Volume per atom, elastic constant C11, elastic constant C44 and elastic constant C12 of crystals with the fcc structure

Each row is one of 10 crystals with the fcc structure. The volume per atom, elastic constant C11, elastic constant C44 and elastic constant C12 come from calculations with PET-MAD-S 1.6. The program was UPET.

| crystal | volume per atom (Å³) | C11 (GPa) | C44 (GPa) | C12 (GPa) |
|---|---|---|---|---|
| Re | 14.736 | 517.7 | 212 | 185.28 |
| Rh | 13.751 | 388.3 | 177 | 163.31 |
| Fe | 9.816 | 370.6 | 207 | 184.85 |
| Au | 17.818 | 140.4 | 26 | 106.71 |
| Ag | 17.463 | 107.1 | 43 | 72.35 |
| Hf | 22.476 | 85.9 | 62 | 71.42 |
| Zr | 23.625 | 75.5 | 45 | 71.00 |
| Sc | 25.380 | 58.4 | 32 | 38.83 |
| Th | 30.699 | 48.6 | 45 | 77.59 |
| Sb | 27.113 | 40.1 | 5 | 62.15 |

Compare the volume per atom with the elastic constant C11. In most cases the crystal whose volume per atom is larger has the lower elastic constant C11. Compare Re and Fe. Re has the larger volume per atom, 14.736 Å³ against 9.816 Å³. But its elastic constant C11, 517.7 GPa, is higher than the 370.6 GPa of Fe.